This table covers 12 crystals that contain aluminium. For each it gives shear modulus, mean nearest-neighbour distance, maximum zone-centre phonon frequency without LO shift and minimum optical phonon frequency, as calculated with MACE-MPA-0 using MACE.

```
crystal,structure,shear modulus (GPa),mean nearest-neighbour distance (Å),"max. phonon at Γ, no LO shift (cm⁻¹)",min. optical phonon at Γ (cm⁻¹)
Al3GaIn2P6,Cm,39,2.413,420.0,66
Al2Pt9Ge,P4/mmm,73,2.764,242.2,49
TaAlCo4,F-43m,77,2.466,364.2,33
BaSrAl2As2,Pm,20,2.805,263.7,66
Sc2AlGa,Cmmm,45,2.962,290.0,-74
YAl4N5,C2/m,101,2.022,722.7,130
Al3CoNi,Imm2,54,2.397,345.6,94
Al8Cu3Ir,C2,44,2.523,331.2,86
AlCo2Cu,C2/c,59,2.501,369.6,98
YAlCo3Si,P6_3/mmc,75,2.463,437.0,31
Al5Cu,R-3c,18,2.768,292.7,49
Al5Cu,C2/m,22,2.774,297.1,87
```

Sc2AlGa has the largest mean nearest-neighbour distance in the table, 2.962 Å. YAl4N5 has the smallest mean nearest-neighbour distance, 2.022 Å. Most pairs of crystals follow one pattern. The one with the higher maximum zone-centre phonon frequency without LO shift has the smaller mean nearest-neighbour distance.

Sc2AlGa and Al2Pt9Ge go against this. The maximum zone-centre phonon frequency without LO shift of Sc2AlGa is higher, 290.0 cm⁻¹ against 242.2 cm⁻¹. Yet its mean nearest-neighbour distance is larger, 2.962 Å against 2.764 Å. AlCo2Cu and Al3CoNi break the tendency too. AlCo2Cu has the higher maximum zone-centre phonon frequency without LO shift, 369.6 cm⁻¹ against 345.6 cm⁻¹. Yet its mean nearest-neighbour distance is larger: 2.501 Å against 2.397 Å.

The phonon table gives imaginary frequencies with a minus sign. A structure with such a frequency is not stable in this form.